The table below holds 9 crystals of space group P2 that contain oxygen. Its columns give the lattice parameter a, density and lattice parameter b. The values come from calculations with CHGNet 0.3.0 in the chgnet package.

| crystal | a (Å) | density (g/cm³) | b (Å) |
|---|---|---|---|
| Hf2SiSnO8 | 4.70 | 7.8 | 5.5946 |
| ZrHf2SiO8 | 4.73 | 7.4 | 5.6094 |
| MgCuW2O8 | 4.72 | 7.1 | 5.7565 |
| MgCdW2O8 | 4.91 | 7.0 | 5.9032 |
| SiGe3O8 | 4.31 | 5.7 | 5.3133 |
| HfSiGeO6 | 5.33 | 3.8 | 6.1553 |
| SiGeSnO6 | 5.36 | 3.3 | 6.0662 |
| SiCO4 | 5.01 | 2.9 | 4.4801 |
| ZrSiGeO6 | 5.34 | 2.8 | 6.1904 |

The largest lattice parameter a in the table is that of SiGeSnO6. The smallest is that of SiGe3O8. Look at the density and the lattice parameter a side by side. Where the density is higher, the lattice parameter a is mostly smaller. One exception is ZrHf2SiO8 against SiGe3O8. ZrHf2SiO8 has the higher density (7.4 g/cm³ against 5.7 g/cm³). Yet its lattice parameter a is larger: 4.73 Å against 4.31 Å.